Listed here are 9 crystals of space group Pnma together with their volume per atom and effective electron mass, each obtained from an r2SCAN+rVV10 calculation in VASP 6.6.1.

| crystal | volume per atom (Å³) | electron mass (mₑ) |
|---|---|---|
| AlGaO3 | 9.194 | 0.307 |
| SbSI | 30.137 | 0.356 |
| BiSBr | 27.370 | 0.411 |
| GeICl | 30.159 | 0.432 |
| YGaO3 | 10.937 | 0.465 |
| BiIO | 25.447 | 0.474 |
| Sc2Se3 | 21.090 | 0.555 |
| ScGaO3 | 9.996 | 0.729 |
| SnCl2 | 25.865 | 0.785 |

In this table, the volume per atom and the effective electron mass show no clear relation to each other. Although their volumes per atom are close (25.447 Å³ for BiIO, 25.865 Å³ for SnCl2), the effective electron masses of BiIO and SnCl2 differ clearly: 0.474 mₑ against 0.785 mₑ.